The volume per atom, elastic constant C12 and elastic constant C11 shown here were obtained from PBEsol calculations in Quantum ESPRESSO 7.5 for 13 crystals of space group P4/mmm.

| crystal | volume per atom (Å³) | C12 (GPa) | C11 (GPa) |
|---|---|---|---|
| ZrMoCN | 11.04 | 269 | 587.64 |
| ZrVC2 | 10.81 | 169 | 488.81 |
| AlCuIr2 | 13.01 | 122 | 440.26 |
| TaCo2Ag | 13.10 | 137 | 359.05 |
| K2TaNbO6 | 12.67 | 160 | 352.99 |
| NbWSi4 | 13.86 | 148 | 341.50 |
| Al2RhIr | 13.25 | 174 | 335.14 |
| Ti2CuRu | 14.02 | 148 | 287.39 |
| ZnNiCu2 | 11.36 | 152 | 229.56 |
| TiGa | 15.10 | 74 | 212.46 |
| GeSnS2 | 21.44 | 73 | 109.76 |
| Ba2SbF | 33.63 | 31 | 73.03 |
| CsPbBrCl2 | 37.14 | 8 | 57.81 |

When the crystals were compared, those with a higher elastic constant C11 mostly had a smaller volume per atom. TaCo2Ag and ZnNiCu2 went against this. With 359.05 GPa, TaCo2Ag had a higher elastic constant C11 than ZnNiCu2, which had 229.56 GPa. Even so, the volume per atom of TaCo2Ag, 13.10 Å³, was larger than that of ZnNiCu2, 11.36 Å³. The volume per atom ranged from 10.81 Å³ for ZrVC2 to 37.14 Å³ for CsPbBrCl2.